## Computed values: net spin moment per atom and density of states near the Fermi level of crystals of space group I-4m2

The table below lists the net spin moment per atom and density of states near the Fermi level of 8 crystals of space group I-4m2, all calculated with r2SCAN in VASP 6.6.1. For the geometry, the structures were taken as relaxed earlier with PBE.

| crystal | net moment per atom (μB) | DOS within 0.2 eV of the Fermi level (states/eV per atom) |
|---|---|---|
| GdNiRuSi2 | 1.450 | 0.45 |
| BaMnCoAs2 | 1.008 | 0.56 |
| NbMnN | 1.002 | 0.42 |
| BaMnIrAs2 | 0.617 | 0.58 |
| FeCoB2 | 0.460 | 0.31 |
| ZrTiCoSi2 | 0.328 | 0.57 |
| TiVO4 | 0.167 | 0.55 |
| TiAg2PbO4 | 0.022 | 0.23 |

The largest net spin moment per atom belongs to GdNiRuSi2, at 1.450 μB. At the other end sits TiAg2PbO4, whose net spin moment per atom of 0.022 μB is the smallest in the table. Next, look at net spin moment per atom against density of states near the Fermi level. Here the values do not follow any clear pattern. On average, the net spin moment per atom is 0.172 μB for the 3 crystals that contain titanium and 0.907 μB for the remaining ones.

Calculations of this kind do not tell us whether all of these crystals can be made, and some of them exist only on paper.